Survey of crystals of two elements: densities of states near the Fermi level

This table gives calculated densities of states near the Fermi level for 18 crystals of two elements. The method is PBEsol, and the program is FLEUR. Before these calculations, all structures were relaxed with a different method, r2SCAN. Mean atomic masses are given by the formula of each crystal and are not results of the calculations.

```
crystal	structure	mean atomic mass (u)	DOS within 0.2 eV of the Fermi level (states/eV per atom)
ScP	rock salt	38	0.131
Al3Cu2	P-3m1	42	0.255
V3Cu2	I4/mmm	56	0.751
Fe7Ru	P-6m2	61	1.124
MoSi	P2_13	62	0.676
Zr3N	R-3c	72	0.828
HfSi2	fluorite	78	0.758
WSi2	I4/mmm	80	0.083
Ti5Te4	I4/m	83	0.788
Cu4W	I4/m	88	0.714
PdGe	Pnma	90	0.247
Ni3Te4	C2/m	98	0.587
Cu2Pt	Cmcm	107	0.316
W3Mo5	Cmm2	129	0.594
MgHg3	Cu3Au type	157	0.353
W5Mo	Cmmm	169	0.508
AlIr7	Fm-3m	172	0.781
GePb7	P-43m	190	0.281
```

Of all entries, Fe7Ru shows the highest density of states near the Fermi level and WSi2 the lowest density of states near the Fermi level. In this table, the mean atomic mass and the density of states near the Fermi level show no clear relation. The mean atomic mass hardly separates Fe7Ru from MoSi (61 u against 62 u). Their densities of states near the Fermi level, 1.124 states/eV per atom and 0.676 states/eV per atom, differ clearly.